Calculated values of the lattice parameter a, formation energy and effective electron mass are reported for 12 crystals of space group Pm that contain oxygen. SIESTA 5.4.2 was used throughout, with PBEsol as the method.

```
crystal      a (Å)  formation energy (eV/atom)  electron mass (mₑ)
Sr2SeSO6     4.417                       -2.19               0.746
TaNbV2O10    4.839                       -2.62               1.432
Mg2ZnCdO4    5.300                       -2.00               0.236
ZrHf2SnO8    5.234                       -3.22               0.442
MgZn2CdO4    5.324                       -1.71               0.165
Mg3CdO4      5.286                       -2.28               0.277
Mg3Cd5O8     6.038                       -1.74               0.126
ZrGeSn2O8    4.726                       -2.05               0.238
Li8H6BrClO6  5.357                       -1.68               0.544
NbV3O10      4.819                       -2.51               1.172
Zn3CdO4      5.327                       -1.42               0.093
ZnBe2CdO4    4.669                       -1.99               0.301
```

A tendency for the effective electron mass to be smaller in crystals whose formation energy is higher can be seen in the table. Contrary to this tendency, Li8H6BrClO6 has a higher formation energy than Mg2ZnCdO4 (-1.68 eV/atom against -2.00 eV/atom), while its effective electron mass is larger (0.544 mₑ against 0.236 mₑ). The smallest effective electron mass is obtained for Zn3CdO4, with 0.093 mₑ, and the largest for TaNbV2O10, with 1.432 mₑ.